The band gaps of 12 crystals of space group Pm that contain tin were calculated with PBE in Quantum ESPRESSO and are tabulated below. The crystal structures were relaxed beforehand with PBEsol. Mean atomic masses derive from the formulas, not from the calculations.

\begin{tabular}{lrr}
\hline
crystal & band gap (eV) & mean atomic mass (u) \\
\hline
Zn3Pd3GeSn & 0.000 & 88 \\
Zn3Au3GeSn & 0.000 & 122 \\
GeSn & 0.000 & 96 \\
InAg9AuSn & 0.000 & 117 \\
In4Ag3Sn & 0.000 & 113 \\
GeSn2N4 & 0.562 & 52 \\
Zn2CdSnO4 & 0.571 & 53 \\
CdSnH2O4 & 1.158 & 37 \\
Si2GeSn3N8 & 1.457 & 43 \\
SiGeSnN4 & 1.752 & 39 \\
HfSi2SnO8 & 2.458 & 40 \\
Si3Ge2SnN8 & 2.552 & 33 \\
\hline
\end{tabular}

The mean band gap is 2.055 eV for the 4 crystals that contain silicon and 0.286 eV for the remainder. The band gap broadly runs against the mean atomic mass: crystals whose mean atomic mass is higher mostly have a smaller band gap. The tendency does not hold for HfSi2SnO8 and CdSnH2O4: the mean atomic mass of HfSi2SnO8 is higher (40 u against 37 u), while its band gap is larger (2.458 eV against 1.158 eV).